# Calculated defect formation energy and maximum shift of a host atom of platinum vacancies

Calculations with PBEsol in VASP gave the defect formation energy and maximum shift of a host atom of 9 platinum vacancies, which are collected in the table below.

```
crystal  crystal structure                                                                               defect  defect formation energy (eV)  max. shift of a host atom (Å)
PtSb2                 Pa-3                                                         Pt vacancy, cell of 23 atoms                         3.252                          0.144
LiMg2Pt            Heusler                                                         Pt vacancy, cell of 31 atoms                         2.741                          0.100
TiPt3                 Cmmm  Pt vacancy (site 2 of 2), −0.5% biaxial strain in the (110) plane, cell of 31 atoms                         2.083                          0.081
AlPt3               P4/mbm                                           Pt vacancy (site 2 of 3), cell of 31 atoms                         1.983                          0.058
Cu5Pt                 Cmmm                                                         Pt vacancy, cell of 35 atoms                         1.826                          0.073
Cu3Pt           Cu3Au type                                                         Pt vacancy, cell of 31 atoms                         1.505                          0.045
PdPt                  R-3m                                                         Pt vacancy, cell of 31 atoms                         1.493                          0.065
TiPt                  Pmma                                                         Pt vacancy, cell of 31 atoms                         1.451                          0.122
PtGe2                 Pnnm                                                         Pt vacancy, cell of 23 atoms                         1.344                          0.203
```

The maximum shift of a host atom and the defect formation energy did not appear to be related in any clear way for these crystals. No crystal in the table exceeded the Pt vacancy in PtSb2 in defect formation energy (3.252 eV), and none fell below the Pt vacancy in PtGe2 (1.344 eV). Each defect was neutral, and its energy was defined for atoms exchanged with the pure elements.